**Table of density, volume per atom and density of states near the Fermi level for crystals that contain niobium**

This table covers 7 crystals that contain niobium. Their density, volume per atom and density of states near the Fermi level were calculated with PBEsol using VASP. The mean atomic mass is not a calculated result. It follows from the chemical formula.

\begin{tabular}{lrrrr}
\hline
crystal & density (g/cm³) & volume per atom (Å³) & DOS within 0.2 eV of the Fermi level (states/eV per atom) & mean atomic mass (u) \\
\hline
Nb2W5 (C2/m) & 16.3 & 16.124 & 0.42 & 157.86 \\
Hf2Ta2NbC5 (R-3m) & 12.7 & 11.434 & 0.27 & 87.18 \\
TaNb2P3 (P-6m2) & 8.2 & 15.547 & 0.20 & 76.61 \\
BaZrNbPbO6 (Pmmm) & 7.4 & 13.930 & 0.31 & 62.47 \\
BaSrTiNbO6 (Pmmm) & 6.0 & 12.728 & 0.21 & 46.17 \\
NbCrB7C (Pm) & 4.9 & 7.931 & 0.14 & 23.26 \\
TiNbS4 (Cmmm) & 3.8 & 19.349 & 0.48 & 44.84 \\
\hline
\end{tabular}

A larger volume per atom goes, on the whole, with a higher density of states near the Fermi level. Compared with Hf2Ta2NbC5, TaNb2P3 has a larger volume per atom, 15.547 Å³ against 11.434 Å³. Even so, its density of states near the Fermi level of 0.20 states/eV per atom is lower than that of Hf2Ta2NbC5, 0.27 states/eV per atom. TiNbS4 shows the largest volume per atom in the table (19.349 Å³), while NbCrB7C shows the smallest (7.931 Å³).